# Computed density of states near the Fermi level and Fermi velocity for a set of crystals that contain platinum

The table below lists the density of states near the Fermi level and Fermi velocity of 8 crystals that contain platinum, as calculated with PBE in GPAW. Prior to these calculations, the structures had been relaxed using LDA. No calculation is involved in the mean atomic mass, which is determined by the formula.

| crystal | structure | DOS within 0.2 eV of the Fermi level (states/eV per atom) | mean Fermi velocity (×10⁵ m/s) | mean atomic mass (u) |
|---|---|---|---|---|
| CdNiPt2 | C2/m | 1.0 | 3.35 | 140 |
| InNiPt2 | C2/m | 0.7 | 4.09 | 141 |
| CaHfPt2 | Amm2 | 0.5 | 4.58 | 152 |
| NiPt3 | Cu3Au type | 1.5 | 3.17 | 161 |
| SrHfPt2 | Amm2 | 0.5 | 4.62 | 164 |
| BaHfPt2 | Amm2 | 0.7 | 3.11 | 176 |
| LaHfPt2 | Amm2 | 0.6 | 4.37 | 177 |
| PtBi | NiAs type | 0.4 | 9.09 | 202 |

- When the crystals are compared in pairs, the one with the higher density of states near the Fermi level usually has the lower Fermi velocity.
- Compare CdNiPt2 and BaHfPt2: the density of states near the Fermi level is higher for CdNiPt2 (1.0 states/eV per atom against 0.7 states/eV per atom), whereas the Fermi velocity of CdNiPt2 is higher (3.35 ×10⁵ m/s against 3.11 ×10⁵ m/s). This does not follow the tendency.
- The densities of states near the Fermi level range from 0.4 states/eV per atom for PtBi to 1.5 states/eV per atom for NiPt3.